For 11 crystals of space group I2_12_12_1 that contain arsenic, the transverse speed of sound, lattice parameter c and lattice parameter b were calculated with PET-OMAD-S using UPET 0.3.1, and the results are collected in the table below.

| crystal | transverse speed of sound (km/s) | c (Å) | b (Å) |
|---|---|---|---|
| ZnPbAsP | 1.85 | 11.836 | 5.82 |
| MgGeSbAs | 2.08 | 11.624 | 6.25 |
| AlGaBiAs | 2.15 | 11.891 | 6.02 |
| MgSiSbAs | 2.32 | 11.147 | 6.23 |
| AlGaSbAs | 2.64 | 11.755 | 5.91 |
| ZnSiSbAs | 2.64 | 11.455 | 5.82 |
| CdSiAsP | 2.70 | 10.730 | 5.81 |
| MgGeAsP | 2.72 | 10.841 | 5.91 |
| MgSiAsP | 2.95 | 10.368 | 5.87 |
| AlGaAsP | 3.19 | 11.116 | 5.56 |
| ZnSiAsP | 3.37 | 10.694 | 5.49 |

As the lattice parameter c becomes larger, the transverse speed of sound mostly becomes lower, with some exceptions. The trend does not hold everywhere. Compare AlGaAsP and CdSiAsP, with a lattice parameter c of 11.116 Å and 10.730 Å respectively. Although AlGaAsP has the larger lattice parameter c, its transverse speed of sound of 3.19 km/s is higher than the 2.70 km/s found for CdSiAsP.